Table of minimum direct gap, ionisation energy and electron affinity for single layers

For 13 single layers, the table gives the minimum direct gap, ionisation energy and electron affinity as calculated with LDA in PySCF 2.15.1. The geometries come from an earlier relaxation with PBE+D3(BJ).

| crystal | minimum direct gap (eV) | ionisation energy (eV) | electron affinity (eV) |
|---|---|---|---|
| As | 0.3 | 4.39 | 4.125 |
| CdCl2 | 3.7 | 8.24 | 4.551 |
| ZrBrN | 2.0 | 6.58 | 5.018 |
| InS | 1.8 | 6.56 | 4.891 |
| CdI2 | 2.6 | 6.55 | 4.229 |
| AuI | 2.0 | 4.97 | 3.318 |
| ZnCdCl4 | 3.8 | 8.13 | 4.296 |
| CuCl | 2.5 | 6.12 | 3.594 |
| PbI2 | 2.8 | 6.57 | 4.110 |
| ZrS2 | 1.5 | 6.75 | 5.789 |
| P2S3 | 2.1 | 5.67 | 3.599 |
| LiGaCl4 | 3.2 | 8.08 | 4.927 |
| PtS2 | 1.9 | 6.26 | 4.509 |

The largest electron affinity in the table belongs to ZrS2, the smallest electron affinity to AuI. The ionisation energy and the electron affinity mostly rise together: crystals with a higher ionisation energy usually show a larger electron affinity. CdCl2 and ZrBrN go against this tendency: CdCl2 has the higher ionisation energy of the two (8.24 eV against 6.58 eV), yet its electron affinity, 4.551 eV, is smaller than that of ZrBrN, 5.018 eV. The tendency also fails for ZnCdCl4 and InS. Of the two, ZnCdCl4 has the higher ionisation energy, at 8.13 eV against 6.56 eV, while its electron affinity (4.296 eV) is smaller than that of InS (4.891 eV).